### Survey of band gap and effective electron mass across crystals of space group Pnma

The table lists 6 crystals of space group Pnma with their band gap and effective electron mass. All values were calculated with PBEsol in Quantum ESPRESSO 7.5.

| crystal | band gap (eV) | electron mass (mₑ) |
|---|---|---|
| BaCO3 | 4.39 | 0.92 |
| LiZnPO4 | 4.18 | 0.46 |
| MgZrO3 | 4.04 | 1.05 |
| SrCaO2 | 3.11 | 0.41 |
| LiTaO3 | 2.61 | 1.00 |
| CaTiO3 | 2.46 | 0.72 |

Among these crystals, the effective electron mass of MgZrO3 is largest, namely 1.05 mₑ. That of SrCaO2 is smallest, namely 0.41 mₑ. Here the band gap does not follow the effective electron mass in any clear way.